Calculations with MACE at the MACE-MPA-0 level supply the Debye temperature and Young's modulus of the 9 crystals that contain antimony assembled in the table.

\begin{tabular}{lrrr}
\hline
crystal & structure & elastic Debye temperature (K) & Young's modulus (GPa) \\
\hline
Ag3SbO4 & P-43n & 151.88 & 24.3 \\
Sr3Sb4 & Fdd2 & 167.33 & 35.7 \\
ZnSnSb2 & I-42d & 179.45 & 43.1 \\
Al2In6Sb5As3 & C2 & 204.16 & 50.9 \\
GaIn5Sb2As4 & Pm & 203.51 & 51.5 \\
LaCeAu2Bi2Sb2 & Pmm2 & 180.55 & 71.0 \\
AlGaSbP & P222\_1 & 321.52 & 85.5 \\
Sb2CS & P6\_3/mmc & 317.02 & 106.3 \\
Th2SbIO2 & P4mm & 297.19 & 152.3 \\
\hline
\end{tabular}

Of the crystals in the table, Th2SbIO2 has the highest Young's modulus, at 152.3 GPa, while Ag3SbO4 has the lowest, at 24.3 GPa. On the whole, the Young's modulus and the Debye temperature rise together: where the Young's modulus is higher, the Debye temperature is usually higher too.

A counterexample is provided by LaCeAu2Bi2Sb2, whose Young's modulus is higher than that of Al2In6Sb5As3 (71.0 GPa against 50.9 GPa) while its Debye temperature is lower (180.55 K against 204.16 K). A similar exception appears for Th2SbIO2 and AlGaSbP. Here Th2SbIO2 shows the higher Young's modulus (152.3 GPa versus 85.5 GPa), and yet the Debye temperature of Th2SbIO2, 297.19 K, is lower than the 321.52 K obtained for AlGaSbP.